## Values of volume per atom and band gap in crystals of space group I2_12_12_1

For 6 crystals of space group I2_12_12_1, the table reports the volume per atom and band gap as calculated with PBE in SIESTA. The calculations do not produce the mean atomic mass. The formula alone determines it.

| crystal | volume per atom (Å³) | mean atomic mass (u) | band gap (eV) |
|---|---|---|---|
| GaAuSeS | 23.7 | 94 | 0.0 |
| CdCO | 17.8 | 47 | 0.2 |
| InAgTeS | 30.3 | 96 | 0.3 |
| GaCuSeS | 21.1 | 61 | 0.4 |
| GaAgSeS | 24.0 | 72 | 0.6 |
| LiGaSeS | 22.3 | 47 | 2.4 |

- As a rule, the volume per atom is larger where the mean atomic mass is higher, with some exceptions.
- One exception involves GaAuSeS and GaAgSeS. The mean atomic mass of GaAuSeS (94 u) exceeds that of GaAgSeS (72 u), while its volume per atom (23.7 Å³) is smaller than that of GaAgSeS (24.0 Å³).
- In the series GaCuSeS 21.1 Å³, GaAgSeS 24.0 Å³, GaAuSeS 23.7 Å³, one element moves down its group of the periodic table, but the volume per atom does not change in one direction throughout.